# Computed mean nearest-neighbour distance and density for crystals of space group C2/m

This entry gives the calculated mean nearest-neighbour distance and density for 8 crystals of space group C2/m, obtained with PBEsol in VASP. Unlike the other columns, the mean atomic mass follows directly from the formula, not from the calculations.

```
crystal     mean nearest-neighbour distance (Å)  density (g/cm³)  mean atomic mass (u)
Ta2Nb3As5                                2.5931            9.119                   102
Ta4WC5                                   2.1961           14.848                    97
Hf5TiN6                                  2.2176           12.836                    85
TaGaO4                                   1.8932            6.967                    52
YSc2In3N6                                2.2622            6.742                    51
K2WO4                                    2.0403            4.242                    47
Sc3Ga2InN6                               2.1714            6.032                    39
Si5Ge                                    2.3562            2.885                    36
```

- A higher mean atomic mass generally goes along with a higher density in this table, although the trend is not strict.
- Compared with Ta4WC5, Ta2Nb3As5 has a higher mean atomic mass (102 u against 97 u) and still a density that is lower (9.119 g/cm³ against 14.848 g/cm³).
- The lower density of Ta2Nb3As5 compared with Ta4WC5 comes from the volume per atom, 18.486 Å³ against 10.822 Å³. This outweighs the heavier atoms of Ta2Nb3As5.